Using SIESTA, the bulk modulus, band gap, Debye temperature and Poisson's ratio were calculated at the PBE level for 6 crystals that contain selenium, and the values are summarised in the following table.

| crystal | bulk modulus (GPa) | band gap (eV) | elastic Debye temperature (K) | Poisson's ratio |
|---|---|---|---|---|
| LiInSe2 (R-3m) | 41.3 | 0.842 | 276.2 | 0.2160 |
| Zn2TeSe (P4/mmm) | 70.3 | 0.000 | 271.3 | 0.2940 |
| Ba2SeS (P4/mmm) | 39.0 | 2.382 | 229.3 | 0.2494 |
| Cd6SeS5 (P3m1) | 53.9 | 0.800 | 211.7 | 0.3584 |
| RbLaSeO (Pmm2) | 29.7 | 1.187 | 176.3 | 0.3269 |
| ZnHgSe2 (P3m1) | 49.2 | 0.000 | 174.2 | 0.3560 |

Crystals with a higher bulk modulus generally have a smaller band gap. The comparison of Ba2SeS with RbLaSeO runs counter to this trend. Although Ba2SeS has the higher bulk modulus of the two (39.0 GPa against 29.7 GPa), its band gap is larger (2.382 eV against 1.187 eV).